Band gaps for a set of crystals that contain nitrogen

The band gaps listed here for 9 crystals that contain nitrogen are calculated values. We obtained them with PBEsol in VASP. The atomic positions and cell shapes were taken from a prior relaxation with LDA. The mean atomic mass is included for reference. It follows from the formula and involves no calculation of the crystal.

<table>
<tr><th>crystal</th><th>structure</th><th>mean atomic mass (u)</th><th>band gap (eV)</th></tr>
<tr><td>HfTiN2</td><td>P4/mmm</td><td>64</td><td>0.0</td></tr>
<tr><td>InN</td><td>wurtzite</td><td>64</td><td>0.0</td></tr>
<tr><td>WMo3N4</td><td>P3m1</td><td>66</td><td>0.0</td></tr>
<tr><td>HfTi3AlN3</td><td>P-3m1</td><td>49</td><td>0.0</td></tr>
<tr><td>Sc5InN6</td><td>P-3m1</td><td>35</td><td>0.2</td></tr>
<tr><td>Sc6GaInN8</td><td>Immm</td><td>35</td><td>0.5</td></tr>
<tr><td>GaN</td><td>zinc blende</td><td>42</td><td>1.9</td></tr>
<tr><td>GaN</td><td>wurtzite</td><td>42</td><td>2.1</td></tr>
<tr><td>Si2GeN4</td><td>P2_1/m</td><td>26</td><td>3.9</td></tr>
</table>

The band gap and the mean atomic mass mostly move in opposite directions: a larger band gap usually comes with a lower mean atomic mass. Compare GaN (zinc blende) with Sc5InN6. Although GaN (zinc blende) has the larger band gap (1.9 eV, against 0.2 eV), its mean atomic mass of 42 u is higher than the 35 u of Sc5InN6. A further exception is GaN (wurtzite). Its band gap is larger than that of Sc6GaInN8 (2.1 eV against 0.5 eV), but its mean atomic mass is higher (42 u against 35 u).